Mean nearest-neighbour distance and formation energy of crystals that contain germanium

I ran SevenNet-l3i5 calculations in SevenNet 0.13.0 on 17 crystals that contain germanium to get their mean nearest-neighbour distance and formation energy. The table gives the results. The mean atomic mass is determined by the formula and is not a computed result.

```
crystal      structure  mean atomic mass (u)  mean nearest-neighbour distance (Å)  formation energy (eV/atom)
Si2Ge             Imm2                 42.93                               2.3883                      0.0131
W3SiGe5           Fmm2                104.75                               2.6831                     -0.0222
Co2NiGe        Heusler                 62.30                               2.4679                     -0.1390
FeGe            P6/mmm                 64.24                               2.4804                     -0.1722
VFeNiGe          F-43m                 59.53                               2.4921                     -0.1935
Na6GeO           P-6m2                 28.32                               2.6917                     -0.2753
Co4SiGe         Pmc2_1                 56.07                               2.3395                     -0.3345
Pd2Pt2GeSn        Pmmm                132.39                               2.5859                     -0.4110
NiPtGe2         Pmn2_1                 99.76                               2.4410                     -0.4154
Ni6Pd2Si3Ge         Pm                 60.16                               2.3251                     -0.5079
HfGeN2O             Cc                 59.03                               1.8386                     -1.2980
GeSn3O8           P2/m                 46.40                               2.0121                     -1.6007
Zn4SiGeO8         P3m1                 35.02                               1.8340                     -1.6746
LuTaGe2O6       P4/mmm                 59.72                               2.1330                     -1.9202
Si2GeSnO8           P1                 31.29                               1.6903                     -2.1201
HfGeO4           F-43m                 52.52                               1.7790                     -2.4775
ZrHf2GeO8        P-4m2                 54.07                               2.0155                     -2.8482
```

The largest mean nearest-neighbour distance here belongs to Na6GeO, at 2.6917 Å. At the other end is Si2GeSnO8, with 1.6903 Å. Where the mean nearest-neighbour distance is larger, the formation energy tends to be higher too, with some exceptions. Na6GeO does not fit this: its mean nearest-neighbour distance is larger than that of Si2Ge (2.6917 Å against 2.3883 Å), yet its formation energy is lower (-0.2753 eV/atom against 0.0131 eV/atom). I see the same kind of exception for Pd2Pt2GeSn and Co2NiGe. With 2.5859 Å, Pd2Pt2GeSn has a larger mean nearest-neighbour distance than Co2NiGe with 2.4679 Å, but its formation energy of -0.4110 eV/atom is lower than the -0.1390 eV/atom of Co2NiGe.